Table of ionisation energy, minimum direct gap and electron affinity for films that contain silver

This table gives the ionisation energy, minimum direct gap and electron affinity of 8 films that contain silver. The values come from HISS calculations run in the unnamed code. The crystal structures had been relaxed with HSE06 before these calculations.

| crystal | crystal structure | film | ionisation energy (eV) | minimum direct gap (eV) | electron affinity (eV) |
|---|---|---|---|---|---|
| AlAgO2(10-10) | P6_3/mmc | 10.0 Å | 6.285 | 4.24 | 3.1 |
| GaAg2BS4(100) | I-4 | 5.5 Å | 6.214 | 3.14 | 3.2 |
| InAg2BS4(100) | I-4 | 11.1 Å | 5.970 | 2.91 | 3.3 |
| Ag2SiSe3(100) | Cmc2_1 | 12.0 Å | 6.340 | 2.62 | 3.8 |
| Ag3AsS4(100) | Pmn2_1 | 11.6 Å | 6.740 | 2.80 | 3.9 |
| Ag2GeTeS2(100) | Imm2 | 8.3 Å | 6.364 | 2.28 | 4.1 |
| Ag2SeO4(001) | Fddd | 6.3 Å | 8.613 | 4.04 | 4.6 |
| AlAgHg2S4(100) | I-42m | 11.5 Å | 7.447 | 2.76 | 4.7 |

Among these crystals, the electron affinity is largest for AlAgHg2S4(100) (4.7 eV). It is smallest for AlAgO2(10-10) (3.1 eV). The electron affinity mostly rises with the ionisation energy. Crystals with a higher ionisation energy usually show a larger electron affinity. AlAgO2(10-10) and InAg2BS4(100) form an exception. The ionisation energy of AlAgO2(10-10) is 6.285 eV, against 5.970 eV for InAg2BS4(100). The electron affinity of AlAgO2(10-10) is 3.1 eV, which is smaller than the 3.3 eV of InAg2BS4(100). The ionisation energy is almost equal for AlAgO2(10-10) (6.285 eV) and Ag2GeTeS2(100) (6.364 eV). The electron affinity is 3.1 eV for AlAgO2(10-10) and 4.1 eV for Ag2GeTeS2(100).